**Volume per atom and density for crystals of the CdI2 type that contain rhodium**

I ran PET-OMat-S calculations in UPET 0.3.1 for 6 crystals of the CdI2 type that contain rhodium, and the table gives the resulting volume per atom and density. Note that the mean atomic mass column comes from the chemical formula, not from the calculations.

| crystal | mean atomic mass (u) | volume per atom (Å³) | density (g/cm³) |
|---|---|---|---|
| Pt2Rh | 164.36 | 15.098 | 18.077 |
| RhTe2 | 119.37 | 24.731 | 8.015 |
| Rh2Ru | 102.30 | 13.955 | 12.172 |
| Cu2Rh | 76.67 | 12.768 | 9.971 |
| Co2Rh | 73.59 | 12.198 | 10.018 |
| Ni2Rh | 73.43 | 12.118 | 10.062 |

The largest volume per atom in the table belongs to RhTe2 (24.731 Å³), and the smallest to Ni2Rh (12.118 Å³). On the whole, the volume per atom follows the mean atomic mass: where the mean atomic mass is higher, the volume per atom is usually larger too. Compare Pt2Rh with RhTe2. The mean atomic mass is 164.36 u for Pt2Rh and 119.37 u for RhTe2, so it is higher for Pt2Rh, yet the volume per atom of Pt2Rh, 15.098 Å³, is smaller than the 24.731 Å³ of RhTe2.